Below are electron affinity and band gap for 6 films that contain arsenic. All numbers come from PBEsol calculations run in PySCF. The crystal structures were relaxed beforehand with r2SCAN.

| crystal | crystal structure | film | electron affinity (eV) | band gap (eV) |
|---|---|---|---|---|
| In5Sb3As2(11-20) | R3m | 9.0 Å | 3.873 | 0.737 |
| AlIn2Sb2As(010) | Imm2 | 6.6 Å | 4.574 | 0.232 |
| AlAs(001) | Pa-3 | 7.0 Å | 3.797 | 1.680 |
| Al2BAsP2(100) | I-4m2 | 3.6 Å | 3.592 | 1.558 |
| In2AgAsSe2(100) | I-4m2 | 4.3 Å | 4.363 | 0.284 |
| In3SbAsP(100) | Imm2 | 8.9 Å | 4.098 | 0.625 |

- Sorting by electron affinity puts the crystals roughly, but not strictly, in order of falling band gap.
- Not every pair fits. AlAs(001) has 3.797 eV for the electron affinity and Al2BAsP2(100) has 3.592 eV, but the band gap of AlAs(001) (1.680 eV) is larger than that of Al2BAsP2(100) (1.558 eV).
- Of all entries, AlIn2Sb2As(010) has the largest electron affinity (4.574 eV) and Al2BAsP2(100) the smallest (3.592 eV).